### Phosphorus vacancies in crystals that contain phosphorus compared by maximum shift of a host atom and outward shift of the neighbours

For 10 phosphorus vacancies in crystals that contain phosphorus, maximum shift of a host atom and outward shift of the neighbours were calculated with PBE, using GPAW 26.7.0. The results are collected below.

\begin{tabular}{lrrrr}
\hline
crystal & crystal structure & defect & max. shift of a host atom (Å) & mean outward shift of neighbours (Å) \\
\hline
CaAgP & P-62m & P vacancy (next to 6 Ag and 3 Ca), cell of 26 atoms & 0.096 & -0.066 \\
AlP & zinc blende & P vacancy, cell of 53 atoms & 0.146 & -0.146 \\
AlGa3P4 & P3m1 & P vacancy (site 3 of 4), cell of 31 atoms & 0.185 & -0.128 \\
InP & wurtzite & P vacancy, cell of 35 atoms & 0.330 & -0.159 \\
AlB4P5 & Cm & P vacancy (site 4 of 5), cell of 29 atoms & 0.401 & 0.308 \\
Al6AsP5 & Pmm2 & P vacancy (site 2 of 3), cell of 23 atoms & 0.409 & -0.188 \\
LiP5 & Pna2\_1 & P vacancy (site 5 of 5), cell of 23 atoms & 0.416 & 0.061 \\
AsPTe3 & – & P vacancy, sheet, cell of 29 atoms & 0.473 & 0.061 \\
LiHgP & R3m & P vacancy, +3\% biaxial strain in the (111) plane, cell of 23 atoms & 0.490 & 0.020 \\
MnPS3 & – & P vacancy, sheet, cell of 29 atoms & 1.068 & -0.365 \\
\hline
\end{tabular}

No crystal in the table exceeds the outward shift of the neighbours of the P vacancy in AlB4P5, 0.308 Å, and none falls below that of the P vacancy in MnPS3, -0.365 Å. The table shows no clear relation between outward shift of the neighbours and maximum shift of a host atom.